Calculated change in volume per atom and distance to the site's neighbours of gold-doped crystals that contain silicon

Below are 7 gold-doped crystals that contain silicon. The change in volume per atom and distance to the site's neighbours in the table come from PET-OMat-S calculations run in UPET.

| crystal | crystal structure | defect | change in volume (%) | mean distance to neighbours (Å) |
|---|---|---|---|---|
| SiO2 | rutile | Au-doped, cell of 48 atoms | 3.39 | 1.998 |
| Pd6Si2Ge | P-62m | Au-doped, cell of 27 atoms | 0.74 | 2.821 |
| CoSi | P2_13 | Au-doped, cell of 32 atoms | 2.52 | 2.634 |
| Mg2SiGeO6 | R3 | Au-doped, cell of 40 atoms | 3.17 | 2.337 |
| CoIrSi4 | R-3m | Au-doped, cell of 24 atoms | 1.04 | 2.566 |
| CoNiSi4 | P4/mmm | Au-doped, cell of 24 atoms | 4.07 | 2.507 |
| ZnSiO3 | R-3 | Au-doped, cell of 40 atoms | 2.97 | 2.178 |

Au-doped Pd6Si2Ge sits at the low end with a change in volume per atom of 0.74 %, and Au-doped CoNiSi4 at the high end with 4.07 %. There is a tendency for the distance to the site's neighbours to be smaller where the change in volume per atom is larger.

Au-doped CoNiSi4 has a larger change in volume per atom than Au-doped ZnSiO3 (4.07 % vs. 2.97 %), yet the distance to the site's neighbours of Au-doped CoNiSi4 is larger: 2.507 Å vs. 2.178 Å. Averaged over the 3 entries that contain oxygen, the change in volume per atom is 3.18 %. The remaining crystals average 2.09 %.